Below are 13 crystals of space group R3c. Their formation energy and maximum atomic spin moment come from calculations with PBE, run in GPAW 26.7.0. The mean atomic mass follows from the formula alone. No calculation of the crystal is needed for it.

| crystal | formation energy (eV/atom) | max. spin moment of an atom (μB) | mean atomic mass (u) |
|---|---|---|---|
| MnGeSe3 | -0.243 | 3.00 | 72.90 |
| TlNiO3 | -0.627 | 0.50 | 62.21 |
| TiIrO3 | -1.601 | 0.46 | 57.62 |
| HfCoO3 | -2.260 | 2.41 | 57.08 |
| MnGeS3 | -0.335 | 2.36 | 44.75 |
| MnSnO3 | -1.454 | 4.32 | 44.33 |
| TiInO3 | -2.112 | 0.48 | 42.14 |
| CrRuO3 | -1.314 | 2.21 | 40.21 |
| MnGeO3 | -1.409 | 4.29 | 35.11 |
| CrFeO3 | -1.599 | 3.62 | 31.17 |
| VCrO3 | -2.016 | 2.30 | 30.19 |
| AlFeO3 | -1.987 | 3.97 | 26.16 |
| TiAlO3 | -2.780 | 0.79 | 24.57 |

The formation energy and the maximum atomic spin moment show no clear relation in this table. The 3 crystals that contain titanium have a mean maximum atomic spin moment of 0.58 μB. For the rest, the mean is 2.90 μB.